SevenNet-0 calculations in SevenNet give the shear modulus, mean nearest-neighbour distance and bulk modulus of the 13 crystals of space group Pm listed here.

| crystal | shear modulus (GPa) | mean nearest-neighbour distance (Å) | bulk modulus (GPa) |
|---|---|---|---|
| Mg4Te2SeS | 15.58 | 2.5914 | 39.54 |
| Ni3Ag2PdSn2 | 20.43 | 2.6765 | 121.31 |
| Al3CoNi3Pt | 51.84 | 2.4701 | 169.73 |
| Co2Ni2Si3Ge | 44.12 | 2.3145 | 172.41 |
| NiPdPt2Si4 | 35.04 | 2.4065 | 151.04 |
| PdPt2RuGe4 | 26.12 | 2.5190 | 123.78 |
| Ni2PdPtGe4 | 27.02 | 2.4163 | 134.66 |
| NiAg4PdSn2 | 11.49 | 2.8300 | 94.60 |
| Ga3In3Sb3As2P | 16.11 | 2.5647 | 41.97 |
| Hg4Se3S | 9.08 | 2.6572 | 42.94 |
| Ni4Pt3IrSi8 | 34.72 | 2.3603 | 142.21 |
| AlGaSbP | 21.80 | 2.4684 | 59.99 |
| CoNi2PdSi2Ge2 | 33.24 | 2.3401 | 137.23 |

As a rule, where the mean nearest-neighbour distance is larger, the shear modulus is lower. Exceptions exist. For Al3CoNi3Pt, the mean nearest-neighbour distance is 2.4701 Å and the shear modulus 51.84 GPa, for CoNi2PdSi2Ge2 they are 2.3401 Å and 33.24 GPa, so the mean nearest-neighbour distance of Al3CoNi3Pt is larger while its shear modulus is higher. Ni3Ag2PdSn2 and Mg4Te2SeS also run against the tendency, since the mean nearest-neighbour distance is larger for Ni3Ag2PdSn2 (2.6765 Å against 2.5914 Å) but the shear modulus of Ni3Ag2PdSn2 (20.43 GPa) is higher than that of Mg4Te2SeS (15.58 GPa). The mean nearest-neighbour distance hardly differs between Al3CoNi3Pt (2.4701 Å) and AlGaSbP (2.4684 Å), while the shear modulus does (51.84 GPa against 21.80 GPa). The largest mean nearest-neighbour distance in the table belongs to NiAg4PdSn2, 2.8300 Å, the smallest to Co2Ni2Si3Ge, 2.3145 Å.